This table lists the formation energy, volume per atom and density of 11 crystals that contain lithium, calculated with PBE in SIESTA 5.4.2. Mean atomic masses are included for reference. They follow from the formula of each crystal.

| crystal | structure | formation energy (eV/atom) | mean atomic mass (u) | volume per atom (Å³) | density (g/cm³) |
|---|---|---|---|---|---|
| Li3NbS4 | P-43m | −1.2706 | 30.25 | 27.8 | 1.81 |
| LiPb | CsCl type | −0.2794 | 107.07 | 23.1 | 7.69 |
| Li2HfNiS4 | P2/m | −1.1603 | 47.41 | 17.2 | 4.57 |
| LiTiS2 | P-3m1 | −1.5359 | 29.73 | 16.1 | 3.07 |
| LiPt3 | Cu3Au type | −0.4191 | 148.05 | 14.5 | 16.91 |
| Li2HCl | P4/mbm | −0.9611 | 12.58 | 14.2 | 1.47 |
| LiNbO3 | R3m | −2.5545 | 29.57 | 12.7 | 3.86 |
| Li3IrN | Pm-3m | 0.3602 | 45.41 | 11.4 | 6.63 |
| Li4ZrHfO6 | C2 | −2.8410 | 32.79 | 10.3 | 5.26 |
| NaLiTi4O6 | P-3m1 | −2.5740 | 26.45 | 10.1 | 4.36 |
| Li3TaO4 | I4/mmm | −2.4917 | 33.22 | 9.3 | 5.96 |

Values of the density lie between 1.47 g/cm³, for Li2HCl, and 16.91 g/cm³, for LiPt3. Crystals with a higher mean atomic mass tend to have a higher density as well, although the relation is not strict.

Li3NbS4 and NaLiTi4O6 run against the tendency: with a mean atomic mass of 30.25 u against 26.45 u, Li3NbS4 has the higher mean atomic mass, whereas its density, 1.81 g/cm³ against 4.36 g/cm³, is lower. That Li3NbS4 is less dense than NaLiTi4O6 while having heavier atoms is explained by the space they occupy. Each atom of Li3NbS4 takes up 27.8 Å³, against 10.1 Å³ in NaLiTi4O6.